Each row holds one of 11 films with (11-20) faces, together with its electron affinity, ionisation energy and minimum direct gap. The values come from PBEsol calculations run in VASP 6.6.1. For the crystal structures, a prior relaxation with PBE was used.

| crystal | crystal structure | film | electron affinity (eV) | ionisation energy (eV) | minimum direct gap (eV) |
|---|---|---|---|---|---|
| LiAlO2(11-20) | R-3m | 5.7 Å | 2.54 | 6.1 | 3.511 |
| AlN(11-20) | wurtzite | 6.3 Å | 3.18 | 5.9 | 2.712 |
| SnC(11-20) | wurtzite | 7.2 Å, H-capped | 2.34 | 4.8 | 2.433 |
| Al2GaIn2P5(11-20) | R3m | 4.0 Å | 3.74 | 5.7 | 2.077 |
| ScAlN2(11-20) | P3m1 | 5.0 Å | 2.61 | 4.3 | 1.771 |
| CdPbSeS(11-20) | R3m | 8.3 Å | 3.62 | 5.0 | 1.747 |
| Cd5Te2Se2S(11-20) | R3m | 6.7 Å | 4.16 | 5.6 | 1.412 |
| Al2AsP(11-20) | P3m1 | 5.9 Å | 4.53 | 5.6 | 1.364 |
| SnPbO2(11-20) | R3m | 7.6 Å | 3.34 | 4.7 | 1.358 |
| AlGa2As3(11-20) | P3m1 | 8.1 Å | 4.08 | 5.1 | 1.281 |
| SiC(11-20) | P-6m2 | 6.2 Å | 4.42 | 5.2 | 0.872 |

Crystals with a larger electron affinity mostly have a smaller minimum direct gap, though not every pair follows this. One exception is Al2GaIn2P5(11-20): its electron affinity is larger than that of SnPbO2(11-20) (3.74 eV against 3.34 eV), yet its minimum direct gap is larger, at 2.077 eV against 1.358 eV. At the top end of the minimum direct gap range stands LiAlO2(11-20) with 3.511 eV. The bottom end is SiC(11-20) with 0.872 eV.